Listed below are 8 point defects in crystals that contain silicon together with their density of states near the Fermi level, distance to the site's neighbours and change in volume per atom, each obtained from a PBE calculation in GPAW.

```
crystal  crystal structure                      defect  DOS within 0.4 eV of the Fermi level (states/eV per atom)  mean distance to neighbours (Å)  change in volume (%)
Ti2SiGe               Pmmm  In-doped, cell of 32 atoms                                                      0.680                            2.889                   1.8
Si3C                  P3m1                       25% P                                                      0.174                            2.390                   9.3
TiSi                  Cmmm                      25% Nb                                                      0.614                            2.784                   2.4
WSiGe                 I4mm  Sn-doped, cell of 27 atoms                                                      0.216                            2.758                   1.8
WSi2                I4/mmm                      20% Ti                                                      0.273                            2.628                   0.6
Al6SiGe              P-6m2                      25% Zn                                                      0.425                            2.845                  -0.7
NiSi                 P2_13                      25% In                                                      0.389                            2.610                  10.6
SrPtSi               P2_13                    12.5% Ca                                                      0.270                            3.652                  -0.9
```

Of the crystals listed, NiSi with 25% In has the largest change in volume per atom, at 10.6 %, and SrPtSi with 12.5% Ca the smallest change in volume per atom, at -0.9 %. Crystals with a larger change in volume per atom tend, on the whole, to have a smaller distance to the site's neighbours. One departure from the trend involves TiSi with 25% Nb and WSi2 with 20% Ti. The change in volume per atom is 2.4 % for TiSi with 25% Nb and 0.6 % for WSi2 with 20% Ti, whereas the distance to the site's neighbours is 2.784 Å and 2.628 Å respectively, so the distance to the site's neighbours of TiSi with 25% Nb is larger despite its larger change in volume per atom.